**Films with (10-10) faces that contain germanium, calculated surface energy, work function and density of states near the Fermi level**

The table below gives the surface energy, work function and density of states near the Fermi level of 7 films with (10-10) faces that contain germanium, which I calculated with PBEsol in Quantum ESPRESSO.

| crystal | crystal structure | film | surface energy (J/m²) | work function (eV) | DOS within 0.2 eV of the Fermi level (states/eV per atom) |
|---|---|---|---|---|---|
| TiPdGe(10-10) | P-62m | 9.5 Å | 2.0 | 4.53 | 0.90 |
| Ni2Ge(10-10) | P6_3/mmc | 10.3 Å | 1.9 | 4.86 | 0.63 |
| FeGe(10-10) | P6/mmm | 14.1 Å | 1.8 | 4.52 | 0.70 |
| ScAuGe(10-10) | P6_3mc | 14.9 Å | 1.7 | 4.87 | 0.41 |
| WMoGe2(10-10) | P-3m1 | 5.4 Å | 1.6 | 4.84 | 0.61 |
| Pt2Ge(10-10) | P-62m | 17.6 Å | 1.6 | 5.18 | 0.27 |
| Pd2Ge(10-10) | P-62m | 11.6 Å | 1.6 | 4.80 | 0.29 |

At the top end of work function is Pt2Ge(10-10) with 5.18 eV. At the bottom end is FeGe(10-10) with 4.52 eV. Where the density of states near the Fermi level is higher, the work function tends to be smaller. The tendency does not hold for Ni2Ge(10-10) and Pd2Ge(10-10). Although Ni2Ge(10-10) has the higher density of states near the Fermi level, 0.63 states/eV per atom compared with 0.29 states/eV per atom, its work function of 4.86 eV is larger than the 4.80 eV of Pd2Ge(10-10).